# Indium-doped crystals: maximum gap near the Fermi level and maximum atomic spin moment

For 9 indium-doped crystals, maximum gap near the Fermi level and maximum atomic spin moment were calculated with HSE06, using VASP 6.6.1. The results are collected below. The crystal structures had been relaxed with PBEsol before these calculations.

```
crystal     crystal structure                                                               defect  max. gap near the Fermi level (eV)  max. spin moment of an atom (μB)
Mg3CdS4                   R3m  In-doped, −1.5% biaxial strain in the (111) plane, cell of 32 atoms                                2.81                              0.30
Si3SnO8                    C2                                           In-doped, cell of 24 atoms                                4.39                              0.27
Si3Ge3N8                   Pm                                           In-doped, cell of 28 atoms                                3.47                              0.24
Ge3N4                  P6_3/m                                           In-doped, cell of 28 atoms                                2.23                              0.24
Mg3Se2S                  Imm2                                           In-doped, cell of 30 atoms                                2.51                              0.21
Mg2HfSiAs4                I-4                                           In-doped, cell of 32 atoms                                1.21                              0.11
CdTe              zinc blende                                           In-doped, cell of 32 atoms                                1.07                              0.10
SiC               zinc blende                                           In-doped, cell of 32 atoms                                1.90                              0.08
CdSe              zinc blende                                           In-doped, cell of 32 atoms                                1.12                              0.07
```

No crystal in the table exceeds the maximum gap near the Fermi level of In-doped Si3SnO8, 4.39 eV, and none falls below that of In-doped CdTe, 1.07 eV. Crystals with larger maximum gaps near the Fermi level mostly have larger maximum atomic spin moments as well. Compare In-doped Si3SnO8 and In-doped Mg3CdS4. With 4.39 eV, the maximum gap near the Fermi level of In-doped Si3SnO8 is larger than the 2.81 eV of In-doped Mg3CdS4, yet its maximum atomic spin moment, 0.27 μB, is smaller than 0.30 μB.